Crystals of space group Pmmm compared by Fermi velocity and lattice parameter b

Here are 9 crystals of space group Pmmm with their Fermi velocity and lattice parameter b, all calculated with PBEsol in VASP.

```
crystal,mean Fermi velocity (×10⁵ m/s),b (Å)
CoNiPtW,2.2,3.7169
MnFeCoPt,2.6,3.6034
Ti2GaRh,2.9,3.7245
MnFePt2,3.2,3.6618
Zr2GaRh,3.6,3.7400
Hf2GaRh,3.9,3.6490
Ta2AlIr,4.2,4.0458
Ru3Mo,4.4,3.7971
AlCuIr,7.9,4.1047
```

Of all the crystals here, AlCuIr comes out with the highest Fermi velocity (7.9 ×10⁵ m/s), while CoNiPtW has the lowest (2.2 ×10⁵ m/s). As a rule, though not a strict one, a crystal with a larger lattice parameter b also has a higher Fermi velocity. Ti2GaRh and Hf2GaRh go against this: Ti2GaRh has the larger lattice parameter b (3.7245 Å against 3.6490 Å), yet its Fermi velocity is lower, 2.9 ×10⁵ m/s against 3.9 ×10⁵ m/s. Take Ti2GaRh 2.9 ×10⁵ m/s, Zr2GaRh 3.6 ×10⁵ m/s, Hf2GaRh 3.9 ×10⁵ m/s: one element moves down its group, and each step raises the Fermi velocity.